The table lists the surface energy and mean nearest-neighbour distance of 8 films with (001) faces, calculated with PET-OMat-S in UPET.

| crystal | crystal structure | film | surface energy (J/m²) | mean nearest-neighbour distance (Å) |
|---|---|---|---|---|
| ScN(001) | rock salt | 4.5 Å | 1.115 | 2.13 |
| OsS2(001) | Pa-3 | 11.3 Å | 1.280 | 2.26 |
| HfC(001) | rock salt | 7.0 Å | 1.750 | 2.27 |
| TaNb2(001) | Fmmm | 14.0 Å | 1.924 | 2.80 |
| Fe(001) | fcc | 3.6 Å | 2.370 | 2.44 |
| Mn(001) | fcc | 14.0 Å | 2.526 | 2.51 |
| Co(001) | fcc | 14.0 Å | 2.604 | 2.47 |
| W2C(001) | Pbcn | 10.4 Å | 2.977 | 2.09 |

Knowing the surface energy of a crystal in this table says little about its mean nearest-neighbour distance.